Computed Fermi velocity, density of states near the Fermi level and volume per atom for crystals of space group P-6m2

Values for Fermi velocity, density of states near the Fermi level and volume per atom of 12 crystals of space group P-6m2 come from PBE calculations run in the unnamed code. The mean atomic mass column is taken from the formula, not calculated.

```
crystal	mean atomic mass (u)	mean Fermi velocity (×10⁵ m/s)	DOS within 0.2 eV of the Fermi level (states/eV per atom)	volume per atom (Å³)
Au2PtIr	195.3	3.065	1.256	16.50
ZnSnO2	54.0	5.146	0.193	15.82
Co2SeS	57.2	2.627	0.928	13.55
Cu2SeO	55.5	2.654	0.682	13.19
ZrNbC2	52.0	2.941	0.704	12.55
HfNbC2	73.9	2.984	0.695	12.38
ZrNbN2	53.0	4.170	0.394	11.37
ZrTaN2	75.0	4.410	0.375	11.35
TiNbC2	41.2	2.819	0.662	11.25
HfNbN2	74.9	4.533	0.349	11.23
HfVN2	64.4	3.158	0.463	10.23
NbCrC2	42.2	2.973	0.584	9.99
```

Where the Fermi velocity is higher, the density of states near the Fermi level is mostly lower. Au2PtIr breaks the pattern relative to Cu2SeO, with a higher Fermi velocity (3.065 ×10⁵ m/s vs 2.654 ×10⁵ m/s) but a higher density of states near the Fermi level (1.256 states/eV per atom vs 0.682 states/eV per atom). The 4 crystals that contain nitrogen have a mean Fermi velocity of 4.068 ×10⁵ m/s, the others 3.151 ×10⁵ m/s.